# Crystals that contain nitrogen: calculated elastic constant C33, elastic constant C12, volume per atom and elastic constant C13

The elastic constant C33, elastic constant C12, volume per atom and elastic constant C13 of 6 crystals that contain nitrogen are tabulated below. I obtained them from calculations with rev-vdW-DF2, carried out in CP2K 2026.2.

<table>
<tr><th>crystal</th><th>C33 (GPa)</th><th>C12 (GPa)</th><th>volume per atom (Å³)</th><th>C13 (GPa)</th></tr>
<tr><td>ScNbN2Cl2 (P-6m2)</td><td>39.7</td><td>100.7</td><td>16.89</td><td>20.24</td></tr>
<tr><td>SrHfN2 (R-3m)</td><td>353.6</td><td>78.1</td><td>14.28</td><td>68.20</td></tr>
<tr><td>ZrNbCN (P4/mmm)</td><td>664.7</td><td>217.8</td><td>11.83</td><td>100.41</td></tr>
<tr><td>HfNbCN (P4/mmm)</td><td>576.4</td><td>233.9</td><td>11.50</td><td>120.85</td></tr>
<tr><td>NbN (I4_1md)</td><td>615.0</td><td>148.2</td><td>11.00</td><td>146.89</td></tr>
<tr><td>TiMoN2 (P4/mmm)</td><td>604.2</td><td>332.7</td><td>9.86</td><td>153.21</td></tr>
</table>

Of all entries, ScNbN2Cl2 shows the largest volume per atom (16.89 Å³), while TiMoN2 shows the smallest volume per atom (9.86 Å³). The ranking by elastic constant C13 is the exact reverse of the ranking by volume per atom, with no exceptions.